Listed below are 11 sheets that contain hafnium together with their mean nearest-neighbour distance, ionisation energy, band gap and electron affinity. These quantities were computed at the PBEsol level, and VASP 6.6.1 was used for all calculations.

| crystal | mean nearest-neighbour distance (Å) | ionisation energy (eV) | band gap (eV) | electron affinity (eV) |
|---|---|---|---|---|
| HfTe2I2 | 2.83 | 5.3 | 1.048 | 4.2 |
| Hf6Te5SeS6 | 2.62 | 5.2 | 0.214 | 5.0 |
| ZrHfP2ICl | 2.60 | 5.6 | 1.067 | 4.5 |
| Hf4TeSe3S4 | 2.58 | 5.3 | 0.301 | 5.0 |
| HfPtSnSe6 | 2.58 | 5.5 | 0.693 | 4.8 |
| Zr2Hf4Se7S5 | 2.57 | 5.8 | 0.600 | 5.2 |
| HfSnSeS3 | 2.56 | 6.3 | 0.000 | 6.2 |
| ZrHf2Se2S4 | 2.55 | 5.9 | 0.696 | 5.2 |
| Zr2HfS6 | 2.54 | 6.3 | 1.035 | 5.3 |
| ZrHfTiSnS8 | 2.48 | 6.3 | 0.658 | 5.6 |
| Zr2HfTiS8 | 2.47 | 6.2 | 0.631 | 5.5 |

A mean ionisation energy of 5.3 eV is obtained for the 3 crystals that contain tellurium, and one of 6.0 eV for the remaining crystals. On the whole, crystals with a larger mean nearest-neighbour distance are found to have a lower ionisation energy. This tendency does not hold for HfSnSeS3 and Zr2HfTiS8. Although HfSnSeS3 has the larger mean nearest-neighbour distance of the two (2.56 Å against 2.47 Å), its ionisation energy, 6.3 eV, is higher than that of Zr2HfTiS8, 6.2 eV.